Computed density and lattice parameter a for crystals with the bcc structure

We calculated the density and lattice parameter a of 10 crystals with the bcc structure with r2SCAN, using VASP, and the results are given below.

| crystal | density (g/cm³) | a (Å) |
|---|---|---|
| Te | 7.4 | 3.854 |
| Y | 4.4 | 4.069 |
| As | 6.6 | 3.349 |
| Ca | 1.5 | 4.432 |
| K | 0.9 | 5.337 |
| Sr | 2.6 | 4.812 |
| Pd | 11.7 | 3.114 |
| Sb | 7.5 | 3.785 |
| Pt | 20.9 | 3.142 |
| Ag | 10.3 | 3.268 |

Crystals with a larger lattice parameter a mostly had a lower density. A counterexample was Te compared with As. Its lattice parameter a of 3.854 Å exceeded the 3.349 Å of As, but its density of 7.4 g/cm³ was higher than the 6.6 g/cm³ of As.

Pd (3.114 Å) and Pt (3.142 Å) were close in lattice parameter a but far apart in density, at 11.7 g/cm³ and 20.9 g/cm³. Of all entries, the lattice parameter a was largest for K (5.337 Å) and smallest for Pd (3.114 Å).